Calculated values of band gaps for crystals of space group R3c

The table reports band gaps for 11 crystals of space group R3c. These values were not measured but calculated, with PBEsol in FLEUR. Prior to these calculations, the structures were relaxed with PBE. Unlike the other quantities, the mean atomic mass was not calculated but derived from the formula.

```
crystal  band gap (eV)  mean atomic mass (u)
TaAgS3           0.637                  77.0
RuBiO3           0.000                  71.6
GaBiO3           2.865                  65.3
ScBiO3           3.040                  60.4
LiTaS3           0.864                  56.8
ScInO3           2.630                  41.6
LiNbS3           0.800                  39.2
ZrMnO3           1.461                  38.8
ScGaO3           3.542                  32.5
MgTiO3           3.400                  24.0
ScAlO3           4.680                  24.0
```

Values of the band gap range from 0.000 eV for RuBiO3 to 4.680 eV for ScAlO3. In most cases, the band gap is smaller where the mean atomic mass is higher.

The tendency does not hold for GaBiO3 and LiNbS3. With a mean atomic mass of 65.3 u, GaBiO3 exceeds LiNbS3 (39.2 u), but its band gap, 2.865 eV, is larger than that of LiNbS3, 0.800 eV. The tendency is also broken by ScBiO3 and ZrMnO3. The mean atomic mass of ScBiO3 (60.4 u) is higher than that of ZrMnO3 (38.8 u), but the band gap of ScBiO3 (3.040 eV) is larger than the 1.461 eV reported for ZrMnO3. A steady decline in the band gap is observed when a single element is replaced by its heavier group homologues (ScAlO3 4.680 eV, ScGaO3 3.542 eV, ScInO3 2.630 eV).